### Formation energy, elastic constant C33, shear modulus and mean nearest-neighbour distance across crystals of space group P4/mmm that contain oxygen

I ran MACE-MPA-0 calculations in MACE on 7 crystals of space group P4/mmm that contain oxygen, and the table below collects their formation energy, elastic constant C33, shear modulus and mean nearest-neighbour distance.

| crystal | formation energy (eV/atom) | C33 (GPa) | shear modulus (GPa) | mean nearest-neighbour distance (Å) |
|---|---|---|---|---|
| Ba2NbSbO6 | -2.542 | 170.56 | 55 | 2.2536 |
| Ba2CaHf3O9 | -3.486 | 313.29 | 89 | 2.2438 |
| PrTiSO2 | -2.553 | 204.96 | 46 | 2.2306 |
| BaSrTaSnO6 | -2.692 | 150.42 | 68 | 2.2048 |
| LuTiSO2 | -2.384 | 151.47 | 43 | 2.1798 |
| RbHf2InO6 | -2.724 | 302.80 | 69 | 2.1675 |
| CaZrAl2O6 | -3.034 | 357.35 | 129 | 1.9821 |

- Crystals with a higher formation energy mostly have a lower shear modulus, though not in every case.
- Ba2NbSbO6 and PrTiSO2 do not fit the tendency. With -2.542 eV/atom against -2.553 eV/atom, Ba2NbSbO6 has the higher formation energy, while its shear modulus of 55 GPa is higher than the 46 GPa of PrTiSO2.
- The highest shear modulus in the table belongs to CaZrAl2O6, at 129 GPa, and the lowest to LuTiSO2, at 43 GPa.